This table contains 8 crystals of the NiAs type. Their lattice parameter c and maximum zone-centre phonon frequency without LO shift were computed in SIESTA with AM05.

| crystal | c (Å) | max. phonon at Γ, no LO shift (cm⁻¹) |
|---|---|---|
| NiP | 4.8181 | 354.6 |
| NiAs | 4.9566 | 317.9 |
| NiSb | 5.0743 | 288.4 |
| PbS | 7.3184 | 239.8 |
| CoBi | 5.2349 | 239.3 |
| NiBi | 5.1439 | 206.2 |
| PbSe | 7.5448 | 147.1 |
| PbTe | 7.9353 | 113.9 |

Crystals with a larger lattice parameter c tend to have a lower maximum zone-centre phonon frequency without LO shift. An exception is found in PbS and NiBi: the lattice parameter c of PbS is larger (7.3184 Å against 5.1439 Å), yet its maximum zone-centre phonon frequency without LO shift is higher (239.8 cm⁻¹ against 206.2 cm⁻¹).